# A table of maximum zone-centre phonon frequency without LO shift, lattice parameter a and Fermi velocity for crystals with the half-Heusler structure

We calculated the maximum zone-centre phonon frequency without LO shift, lattice parameter a and Fermi velocity of 9 crystals with the half-Heusler structure with PBEsol, using GPAW 26.7.0. The results are shown in the table below. We should keep in mind that the mean atomic mass is not a calculated result. It is simply read off from the formula.

```
crystal  max. phonon at Γ, no LO shift (cm⁻¹)  mean atomic mass (u)  a (Å)  mean Fermi velocity (×10⁵ m/s)
CdHgSb                                  96.81                   145  6.829                             8.7
CdAuSb                                 113.97                   144  6.549                             9.2
CaTlBi                                 125.55                   151  7.392                             6.1
CdAgSb                                 133.87                   114  6.539                             9.2
InNiBi                                 147.24                   127  6.332                             7.7
CdCuSb                                 153.94                    99  6.254                             8.7
HfWSi                                  234.15                   130  6.132                             2.1
MnNiSb                                 244.81                    78  5.816                             8.0
VRuSi                                  291.14                    60  5.667                             2.3
```

Of all the crystals in the table, VRuSi has the highest maximum zone-centre phonon frequency without LO shift, at 291.14 cm⁻¹, and CdHgSb has the lowest maximum zone-centre phonon frequency without LO shift, at 96.81 cm⁻¹. There is a tendency in the table: where the lattice parameter a is larger, the maximum zone-centre phonon frequency without LO shift is usually lower. It is a tendency, not a strict law, so some crystals may not follow it. CaTlBi does not follow this pattern. Its lattice parameter a of 7.392 Å is larger than the 6.829 Å of CdHgSb, yet its maximum zone-centre phonon frequency without LO shift, 125.55 cm⁻¹, is higher than that of CdHgSb (96.81 cm⁻¹). We can split the table into two groups. The 4 crystals that contain cadmium have an average maximum zone-centre phonon frequency without LO shift of 124.65 cm⁻¹, and the other crystals average 208.58 cm⁻¹.